### Computed band gaps, crystals that contain aluminium

The table below lists the band gaps of 9 crystals that contain aluminium, which we calculate with LDA in FLEUR MaX-R8.1. A relaxation with PBEsol provides the crystal structures for these calculations. We take the mean atomic mass from the formula, not from the calculations.

<table>
<tr><th>crystal</th><th>structure</th><th>band gap (eV)</th><th>mean atomic mass (u)</th></tr>
<tr><td>Al2O3</td><td>R3m</td><td>4.141</td><td>20.39</td></tr>
<tr><td>Al6TeO12</td><td>R-3</td><td>3.401</td><td>25.34</td></tr>
<tr><td>AlInO3</td><td>P6_3/mmc</td><td>2.257</td><td>37.96</td></tr>
<tr><td>GaAlP2</td><td>Pmn2_1</td><td>1.441</td><td>39.66</td></tr>
<tr><td>Y2AlGaN4</td><td>Imma</td><td>0.724</td><td>41.32</td></tr>
<tr><td>AlFe3Si</td><td>Pm-3m</td><td>0.000</td><td>44.52</td></tr>
<tr><td>AlCoNi</td><td>P3m1</td><td>0.000</td><td>48.20</td></tr>
<tr><td>AlFe2Mo</td><td>I4/mmm</td><td>0.000</td><td>58.66</td></tr>
<tr><td>AlCuAgRh</td><td>F-43m</td><td>0.000</td><td>75.33</td></tr>
</table>

Crystals with a higher mean atomic mass mostly have a smaller band gap.